## Computed minimum direct gap, electron affinity and ionisation energy for a set of films that contain hafnium

Calculations with PBE0@PBE in GPAW supply the minimum direct gap, electron affinity and ionisation energy of the 9 films that contain hafnium shown below. Structural relaxation preceded these calculations and was carried out with PBE.

```
crystal	crystal structure	film	minimum direct gap (eV)	electron affinity (eV)	ionisation energy (eV)
HfAlN2F(11-20)	P-6m2	8.3 Å	2.375	2.7	5.064
HfSnS4(110)	I4_1/a	8.8 Å	2.441	4.5	6.916
Li2HfN2(10-11)	P-3m1	5.0 Å	2.996	0.8	3.728
Sr2HfO4(010)	Pbam	10.3 Å	5.063	0.9	6.000
HfGeO4(001)	I4_1/a	5.3 Å	6.154	3.2	9.090
MgHf2O5(001)	Cmcm	15.7 Å	6.194	1.2	7.105
ZrHfO4(010)	P2_1/m	7.2 Å	6.239	1.4	7.556
HfO2(100)	Pca2_1	5.3 Å	6.634	2.3	8.903
HfSiO4(110)	I4_1/amd	7.0 Å	6.738	2.8	9.512
```

The minimum direct gap generally increases with the ionisation energy. Where the ionisation energy is higher, the minimum direct gap is for the most part larger too. An exception is found in HfGeO4(001) and ZrHfO4(010). The ionisation energy of HfGeO4(001) is higher (9.090 eV against 7.556 eV), but its minimum direct gap, at 6.154 eV, is smaller than that of ZrHfO4(010), at 6.239 eV.

Of the crystals in the table, HfSiO4(110) has the highest ionisation energy, at 9.512 eV, and Li2HfN2(10-11) the lowest, at 3.728 eV. The 6 crystals that contain oxygen have a mean ionisation energy of 8.028 eV, while the remaining crystals have a mean of 5.236 eV.